The table lists 14 crystals that contain arsenic together with their maximum atomic spin moments, as calculated with LDA in VASP 6.6.1. Before these calculations, we relaxed all structures with PBE. Unlike the other columns, the mean atomic mass comes straight from the formula rather than from the calculations. Not every crystal in this list is known to be makeable, and calculations like these cannot tell us. Some exist only on paper.

| crystal | mean atomic mass (u) | max. spin moment of an atom (μB) |
|---|---|---|
| NaMnAsO4 (Pnma) | 30.98 | 4.45 |
| MnCdAsI (P3m1) | 92.29 | 3.83 |
| NaFeAsO4 (Pnma) | 31.11 | 3.56 |
| MnRuAs (P-62m) | 76.98 | 3.44 |
| Mn3Co3Sb2As (P-62m) | 73.34 | 2.88 |
| CsCrAs2Te7 (C2) | 111.63 | 2.85 |
| CsCrAsPTe7 (P1) | 107.64 | 2.81 |
| Mn3Co3SbAsP (P-6) | 63.25 | 2.78 |
| Mn3Co3AsP2 (P-62m) | 53.16 | 2.66 |
| KFe2As2 (I4/mmm) | 60.13 | 0.76 |
| CsRbFe4As4 (Cmmm) | 74.14 | 0.74 |
| BaCo2As2 (I4/mmm) | 81.01 | 0.43 |
| BaCoNiAs2 (I-4m2) | 80.96 | 0.39 |
| RbBaFe4As4 (Cmmm) | 74.59 | 0.00 |

The maximum atomic spin moment and the mean atomic mass don't seem to be connected in any clear way here. If we take only the 3 crystals that contain barium, their mean maximum atomic spin moment is 0.27 μB, while the rest of the table averages 2.80 μB. Compare CsCrAsPTe7 and Mn3Co3SbAsP. Their maximum atomic spin moment values, 2.81 μB and 2.78 μB, are nearly equal, whereas their mean atomic mass values, 107.64 u and 63.25 u, are clearly apart. The maximum atomic spin moment ranges from 0.00 μB for RbBaFe4As4 up to 4.45 μB for NaMnAsO4.